# Calculated degree of spin polarisation near the Fermi level, maximum atomic spin moment and density of states near the Fermi level for crystals that contain niobium

Calculated data: degree of spin polarisation near the Fermi level, maximum atomic spin moment and density of states near the Fermi level of 9 crystals that contain niobium. Method: PBEsol. Program: VASP 6.6.1. Relaxation of the structures was done earlier, with PBE. Mean atomic mass comes from the formula alone, not from the calculations.

```
crystal     structure  degree of spin polarisation (%)  mean atomic mass (u)  max. spin moment of an atom (μB)  DOS within 0.2 eV of the Fermi level (states/eV per atom)
NbMnAs2         P-3m1                            25.18                  74.4                             2.796                                                       0.77
NbCo2Ni          Pmm2                            37.20                  67.4                             1.427                                                       0.92
TiNbAl2Co4       R-3m                            77.74                  53.8                             0.867                                                       0.49
NbCu2BiO6         R-3                            81.13                  52.5                             0.516                                                       0.67
NbRuO4           Cmmm                            42.15                  43.0                             0.754                                                       0.60
NaNbCrS4         P2/m                            59.80                  42.3                             2.550                                                       0.26
Sr2NbFeO6      P4/mmm                            41.69                  42.0                             3.273                                                       0.27
NbCr3C4          Pmmm                            45.05                  37.1                             1.559                                                       0.84
TiNbO4          P-4m2                            85.54                  34.1                             0.482                                                       0.67
```

The degree of spin polarisation near the Fermi level of TiNbO4 is 85.54 %, the highest here. The degree of spin polarisation near the Fermi level of NbMnAs2 is 25.18 %, the lowest here. Degree of spin polarisation near the Fermi level and maximum atomic spin moment tend to move in opposite directions. Where the degree of spin polarisation near the Fermi level is higher, the maximum atomic spin moment is mostly smaller. NaNbCrS4 goes against this: its degree of spin polarisation near the Fermi level is higher than that of NbCo2Ni (59.80 % against 37.20 %), yet its maximum atomic spin moment is larger (2.550 μB against 1.427 μB).